## Elastic constant C13, elastic constant C11 and Young's modulus of crystals of space group R3m

Calculated elastic constant C13, elastic constant C11 and Young's modulus are given for 13 crystals of space group R3m. The calculations were done with PET-OMAD-S in UPET.

```
crystal	C13 (GPa)	C11 (GPa)	Young's modulus (GPa)
HgSiN2	105.46	225.05	153.5
LaZnGaPt	62.51	133.14	56.8
Si9C	54.74	163.59	134.8
NaScTeS	24.41	89.50	65.9
Y2ScInN4	94.63	326.94	251.7
CdSnN2	77.43	176.30	104.1
Ga7As3N4	60.27	148.23	111.2
ZrVCN	163.33	446.57	387.6
HgSiSb2	35.41	55.59	23.3
Zn7CdTe8	28.39	80.09	55.6
MgHg4Te4Se	30.08	61.02	29.0
NbVCO	166.69	353.25	200.8
Mg2BeCd2Te5	27.24	58.54	37.0
```

Crystals with a higher elastic constant C13 mostly have a higher elastic constant C11 as well. This is a tendency, not a strict rule. One exception is HgSiSb2 compared with NaScTeS: HgSiSb2 has the higher elastic constant C13 of the two (35.41 GPa against 24.41 GPa), yet its elastic constant C11 is lower (55.59 GPa against 89.50 GPa). If only the 3 crystals that contain carbon are taken, the mean elastic constant C13 is 128.25 GPa. For the others, the mean is 54.58 GPa.